## Table of maximum gap near the Fermi level and outward shift of the neighbours, carbon vacancies

Calculated maximum gap near the Fermi level and outward shift of the neighbours for 11 carbon vacancies follow. Method: PBE, program: GPAW.

```
crystal   crystal structure                                                                            defect  max. gap near the Fermi level (eV)  mean outward shift of neighbours (Å)
CaMgC4                   Cm                                         C vacancy (site 4 of 4), cell of 23 atoms                                0.54                                −0.808
SrC2                 I4/mmm                                                       C vacancy, cell of 23 atoms                                1.02                                −0.333
Ti2Si3C5               P3m1                                         C vacancy (site 2 of 5), cell of 29 atoms                                0.85                                −0.021
Si4GeC5                  Cm                                         C vacancy (site 3 of 5), cell of 29 atoms                                1.21                                −0.020
Si4SnC5                Imm2                                        C vacancy (next to 3 Si), cell of 29 atoms                                0.21                                −0.005
VGaC2                   R3m                                C vacancy (next to 1 Ga and 3 V), cell of 27 atoms                                0.32                                 0.003
SiC                  P6_3mc                                         C vacancy (site 3 of 3), cell of 47 atoms                                0.60                                 0.005
Si2SnC3                Imm2                                         C vacancy (4-fold site), cell of 29 atoms                                0.89                                 0.008
Si5SnC6                  R3                                         C vacancy (site 3 of 4), cell of 23 atoms                                1.38                                 0.012
SiC7                  P-42m  C vacancy (site 2 of 3), −1% biaxial strain in the (001) plane, cell of 31 atoms                                0.92                                 0.030
ZrSi5C6                  R3                                         C vacancy (site 4 of 4), cell of 23 atoms                                0.69                                 0.210
```

Of all entries, the C vacancy in ZrSi5C6 shows the largest outward shift of the neighbours (0.210 Å) and the C vacancy in CaMgC4 the smallest (−0.808 Å). Within these crystals, maximum gap near the Fermi level says little about outward shift of the neighbours. The 8 crystals that contain silicon have a mean outward shift of the neighbours of 0.027 Å. The others average −0.379 Å.